Results for point defects in crystals that contain cadmium: distance to the site's neighbours, change in volume per atom and maximum gap near the Fermi level

The table below gives the distance to the site's neighbours, change in volume per atom and maximum gap near the Fermi level of 10 point defects in crystals that contain cadmium, as calculated with r2SCAN in the unnamed code.

<table>
<tr><th>crystal</th><th>crystal structure</th><th>defect</th><th>mean distance to neighbours (Å)</th><th>change in volume (%)</th><th>max. gap near the Fermi level (eV)</th></tr>
<tr><td>CdSiP2</td><td>I-42d</td><td>6.25% B</td><td>2.0265</td><td>−1.25</td><td>1.54</td></tr>
<tr><td>ZnCdSeS</td><td>P3m1</td><td>Cu-doped, cell of 36 atoms</td><td>2.3895</td><td>−0.96</td><td>1.13</td></tr>
<tr><td>Cd2Sn2AsP3</td><td>C2</td><td>Al-doped, cell of 32 atoms</td><td>2.4191</td><td>−0.67</td><td>0.55</td></tr>
<tr><td>Zn2Cd2SeS3</td><td>R3m</td><td>Mg-doped, cell of 48 atoms</td><td>2.4306</td><td>−0.50</td><td>1.07</td></tr>
<tr><td>Ga4CdO7</td><td>C2/c</td><td>Si-doped, cell of 24 atoms</td><td>1.6502</td><td>−0.14</td><td>2.71</td></tr>
<tr><td>ZnCdO2</td><td>Pmn2_1</td><td>25% In</td><td>2.1208</td><td>−0.09</td><td>0.42</td></tr>
<tr><td>Zn3Cd2Se4S</td><td>R3m</td><td>In-doped, cell of 40 atoms</td><td>2.6096</td><td>0.97</td><td>1.05</td></tr>
<tr><td>Cd2TeSe</td><td>P-4m2</td><td>In-doped, cell of 32 atoms</td><td>2.8190</td><td>1.00</td><td>0.73</td></tr>
<tr><td>Zn2Cd3S5</td><td>Cm</td><td>In-doped, cell of 30 atoms</td><td>2.5718</td><td>1.27</td><td>1.64</td></tr>
<tr><td>Mg6CdO7</td><td>R-3m</td><td>14.3% Cl</td><td>2.8157</td><td>24.07</td><td>0.88</td></tr>
</table>

A tendency can be seen for the distance to the site's neighbours to be larger where the change in volume per atom is larger. Against this tendency, Si-doped Ga4CdO7 has a larger change in volume per atom than Cu-doped ZnCdSeS (−0.14 % against −0.96 %) and still a smaller distance to the site's neighbours (1.6502 Å against 2.3895 Å). Another case of this kind is given by ZnCdO2 with 25% In and Al-doped Cd2Sn2AsP3. The change in volume per atom of ZnCdO2 with 25% In is larger, at −0.09 % against −0.67 %, but the distance to the site's neighbours of ZnCdO2 with 25% In is smaller, with 2.1208 Å compared with 2.4191 Å for Al-doped Cd2Sn2AsP3.